Values of density of states near the Fermi level, mean nearest-neighbour distance and surface energy for films that contain oxygen

We calculated the density of states near the Fermi level, mean nearest-neighbour distance and surface energy of 14 films that contain oxygen with PBE, using the unnamed code, and collected the results in this table.

| crystal | crystal structure | film | DOS within 0.2 eV of the Fermi level (states/eV per atom) | mean nearest-neighbour distance (Å) | surface energy (J/m²) |
|---|---|---|---|---|---|
| TiVO4(100) | I-4m2 | 5.7 Å | 0.26 | 1.85 | 0.5 |
| IrMoO5(010) | Amm2 | 3.9 Å | 0.25 | 1.87 | 0.4 |
| Ti2O3(0001) | R-3c | 4.7 Å | 0.66 | 1.88 | 1.0 |
| TiNbO4(100) | P-42_1m | 4.8 Å | 0.52 | 1.88 | 0.8 |
| RuWO4(100) | Cmmm | 10.2 Å | 0.64 | 1.93 | 1.5 |
| WO2(100) | rutile | 12.5 Å | 0.30 | 1.94 | 1.5 |
| GaCoAgO3(100) | Pmn2_1 | 4.0 Å | 0.37 | 1.96 | 0.4 |
| TiNb3O8(010) | Cmmm | 10.4 Å | 0.59 | 1.96 | 0.6 |
| TaWO4(100) | P-42_1m | 9.9 Å | 0.24 | 1.96 | 1.1 |
| NaLaNi2O4(010) | Amm2 | 3.6 Å | 0.31 | 1.97 | 0.5 |
| LiTiO2(100) | I4_1/amd | 10.2 Å | 0.38 | 1.99 | 0.9 |
| SrCu2O3(100) | Pmmn | 6.0 Å | 0.64 | 2.02 | 0.8 |
| VTeO(100) | Cmmm | 12.8 Å | 0.59 | 2.12 | 0.2 |
| Ca3Cu2Cl2O4(101) | I4/mmm | 11.4 Å | 0.21 | 2.22 | 0.7 |

Knowing the density of states near the Fermi level of a crystal here doesn't tell you much about its surface energy. Among these, Ti2O3(0001) has the highest density of states near the Fermi level (0.66 states/eV per atom) and Ca3Cu2Cl2O4(101) has the lowest density of states near the Fermi level (0.21 states/eV per atom).